Calculated elastic constant C12, elastic constant C44 and transverse speed of sound for crystals that contain gallium

This table gives calculated values of the elastic constant C12, elastic constant C44 and transverse speed of sound for 10 crystals that contain gallium. All calculations were carried out with PET-OMAD-S in UPET.

```
crystal       structure  C12 (GPa)  C44 (GPa)  transverse speed of sound (km/s)
ScGa3        Cu3Au type       49.6      36.92                              2.47
Al4Ga2As3N3        P3m1       76.3      26.55                              2.56
SrGaSiH            P3m1       35.8      40.98                              3.00
ScGaInN3          P-3m1      132.2      93.60                              3.88
Li2GaPb          P4/mmm       11.2      25.39                              1.62
AlGaRu2          P4/mmm      160.3     117.88                              3.18
GaB2PN2            P3m1      160.5     124.78                              5.08
GaIr          CsCl type      184.8      89.06                              2.14
Sc3GaC            Pm-3m       34.6      72.16                              4.41
Al2Ga4As3P3        P3m1       51.6      32.23                              3.06
```

- On the whole, the transverse speed of sound is higher where the elastic constant C44 is higher.
- GaIr and Al2Ga4As3P3 go against this tendency. The elastic constant C44 is higher for GaIr (89.06 GPa) than for Al2Ga4As3P3 (32.23 GPa), whereas the transverse speed of sound of GaIr, 2.14 km/s, is lower than that of Al2Ga4As3P3, 3.06 km/s.
- The mean transverse speed of sound is 3.84 km/s among the 3 crystals that contain nitrogen and 2.84 km/s among the remainder.